For 16 point defects in crystals that contain phosphorus I calculated the change in volume per atom and distance to the site's neighbours with LDA, running the calculations in SIESTA 5.4.2. The results are in the table that follows.

| crystal | crystal structure | defect | change in volume (%) | mean distance to neighbours (Å) |
|---|---|---|---|---|
| SiP2 | Pa-3 | C-doped, cell of 24 atoms | -3.2 | 2.0000 |
| In4PN3 | Pmm2 | 25% Hg | 1.9 | 2.2836 |
| AlIn5P6 | Pm | Hg-doped, cell of 24 atoms | -0.5 | 2.5022 |
| GaInSbP | Pmm2 | 12.5% Te | 0.9 | 2.7793 |
| Ca2Sc2P2C | P-6m2 | 12.5% Ge | 0.9 | 2.7905 |
| GaInP2 | P-4m2 | 12.5% Si | 0.1 | 2.2921 |
| Ga5As4P | R3m | 25% Bi | 7.5 | 2.6340 |
| GaIn2BiP2 | P3m1 | 12.5% Se, −1% biaxial strain in the (0001) plane | 1.3 | 2.6717 |
| TaNbP2 | Cm | 16.7% Mo | -0.9 | 2.4788 |
| GaTlAsP | Pmm2 | 12.5% C, −0.75% biaxial strain in the (001) plane | -1.7 | 2.1402 |
| GaIn3P4 | P-43m | 25% Te | 11.3 | 2.8384 |
| In5SbP4 | I-4m2 | 12.5% S | 1.5 | 2.6261 |
| Ga4As3P | P-43m | Si-doped, cell of 32 atoms | 0.4 | 2.3703 |
| Al5GaAs2P4 | P3m1 | 20% Zn | -0.9 | 2.4095 |
| InP | zinc blende | Ir-doped, cell of 32 atoms | -1.9 | 2.2631 |
| Al2In2Sb3P | P3m1 | 12.5% Cd | 0.5 | 2.7135 |

The largest change in volume per atom in the table belongs to GaIn3P4 with 25% Te, at 11.3 %, and the smallest to C-doped SiP2, at -3.2 %. As a tendency, the change in volume per atom and the distance to the site's neighbours rise together in this table.

The tendency does not hold for In4PN3 with 25% Hg and Hg-doped AlIn5P6. The change in volume per atom of In4PN3 with 25% Hg is 1.9 % and that of Hg-doped AlIn5P6 is -0.5 %, but the distance to the site's neighbours of In4PN3 with 25% Hg, 2.2836 Å, is smaller than the 2.5022 Å of Hg-doped AlIn5P6. A further exception is Ga5As4P with 25% Bi. Its change in volume per atom is larger than that of Ca2Sc2P2C with 12.5% Ge (7.5 % against 0.9 %), yet its distance to the site's neighbours is smaller (2.6340 Å against 2.7905 Å).